**Mean nearest-neighbour distance, density and formation energy of crystals of space group F-43m**

For this exercise I calculated the mean nearest-neighbour distance, density and formation energy of 9 crystals of space group F-43m with SevenNet-0, running SevenNet, and collected the results in the table below. The formula alone fixes the mean atomic mass, so this column does not depend on the calculations.

| crystal | mean nearest-neighbour distance (Å) | density (g/cm³) | formation energy (eV/atom) | mean atomic mass (u) |
|---|---|---|---|---|
| HfVMnOs | 2.69 | 13.2 | −0.284 | 119 |
| TaNbCo4 | 2.52 | 11.0 | −0.216 | 85 |
| TiNbRhMo | 2.74 | 8.9 | −0.439 | 85 |
| Li2GaPt | 2.64 | 8.2 | −0.657 | 70 |
| BaSrZrHfO6 | 2.26 | 6.6 | −3.327 | 59 |
| NaLaHfNbO6 | 2.20 | 6.5 | −2.900 | 53 |
| BaNaHfNbO6 | 2.21 | 6.3 | −2.925 | 53 |
| CaZrTiPbO6 | 2.16 | 6.0 | −2.733 | 48 |
| ZnSO4 | 1.55 | 2.2 | −1.398 | 27 |

A higher formation energy tends to come with a higher density here, although the pattern is not strict. Compare ZnSO4 with BaSrZrHfO6: with formation energy values of −1.398 eV/atom and −3.327 eV/atom, the formation energy of ZnSO4 is higher. Its density, however, is lower, at 2.2 g/cm³ against 6.6 g/cm³.